### Crystals of space group Imm2 and their density of states near the Fermi level, volume per atom and formation energy

For 18 crystals of space group Imm2, the density of states near the Fermi level, volume per atom and formation energy given below were obtained from PBEsol calculations carried out in VASP.

| crystal | DOS within 0.2 eV of the Fermi level (states/eV per atom) | volume per atom (Å³) | formation energy (eV/atom) |
|---|---|---|---|
| TaNbCo2Ru2 | 1.338 | 13.7 | -0.14 |
| TiNbO4 | 0.605 | 17.9 | -2.81 |
| Ca2MgCuPd | 0.507 | 22.1 | -0.36 |
| ZrTiMoN3 | 0.438 | 10.3 | -1.41 |
| TiTaVC3 | 0.382 | 9.9 | -0.71 |
| ZrHfTiN3 | 0.377 | 10.9 | -1.94 |
| HfSi2Ge2C | 0.362 | 18.3 | 0.12 |
| Ba2Si3Ge | 0.316 | 25.4 | -0.42 |
| CoNiIrSi6 | 0.261 | 13.5 | -0.55 |
| GeSn2Pb7 | 0.230 | 37.9 | 0.26 |
| AlCuAg | 0.225 | 14.1 | -0.13 |
| Ge4Sn2Pb3C | 0.182 | 27.4 | 0.49 |
| AlB4AsP4 | 0.129 | 13.4 | -0.25 |
| Si3Ge4Sn2C | 0.116 | 21.2 | 0.28 |
| GeSn3C2 | 0.102 | 19.4 | 0.66 |
| In2BSb3 | 0.083 | 28.1 | 0.21 |
| Si9Pb | 0.070 | 21.5 | 0.12 |
| In2BAs3 | 0.032 | 22.5 | 0.03 |

No crystal in the table exceeds the density of states near the Fermi level of TaNbCo2Ru2 (1.338 states/eV per atom), and none falls below that of In2BAs3 (0.032 states/eV per atom). Formation energy and density of states near the Fermi level are negatively correlated in this set: crystals whose formation energy is higher mostly have a lower density of states near the Fermi level. The trend does not hold for Ge4Sn2Pb3C and In2BAs3. Although the formation energy of Ge4Sn2Pb3C, 0.49 eV/atom, is higher than that of In2BAs3, 0.03 eV/atom, the density of states near the Fermi level of Ge4Sn2Pb3C (0.182 states/eV per atom) is higher than that of In2BAs3 (0.032 states/eV per atom). For the crystals that contain boron, 3 in number, the density of states near the Fermi level averages 0.081 states/eV per atom. The others average 0.367 states/eV per atom.